Each row of the table is one of 8 films that contain germanium, with its mean nearest-neighbour distance and surface energy as obtained from LDA calculations in VASP.

| crystal | crystal structure | film | mean nearest-neighbour distance (Å) | surface energy (J/m²) |
|---|---|---|---|---|
| MoSiGe(110) | I4mm | 6.8 Å | 2.55 | 2.2 |
| NiPdSiGe(010) | Pmc2_1 | 5.9 Å | 2.33 | 1.9 |
| TiGe2(001) | Fddd | 10.9 Å | 2.60 | 1.9 |
| RuGe(110) | CsCl type | 8.5 Å | 2.54 | 1.7 |
| PtGe(100) | Pnma | 8.6 Å | 2.46 | 1.7 |
| Pd2GeSn(100) | Pmn2_1 | 7.1 Å | 2.50 | 1.4 |
| GeO2(0001) | P3_121 | 7.5 Å | 1.75 | 1.0 |
| GeSn2C(11-20) | R3m | 5.8 Å | 2.17 | 0.5 |

The largest mean nearest-neighbour distance in the table belongs to TiGe2(001) (2.60 Å), and the smallest to GeO2(0001) (1.75 Å). The mean nearest-neighbour distance mostly follows the surface energy, so that a higher surface energy tends to come with a larger mean nearest-neighbour distance. One exception is NiPdSiGe(010) compared with RuGe(110): its surface energy is higher, 1.9 J/m² against 1.7 J/m², but its mean nearest-neighbour distance of 2.33 Å is smaller than the 2.54 Å of RuGe(110).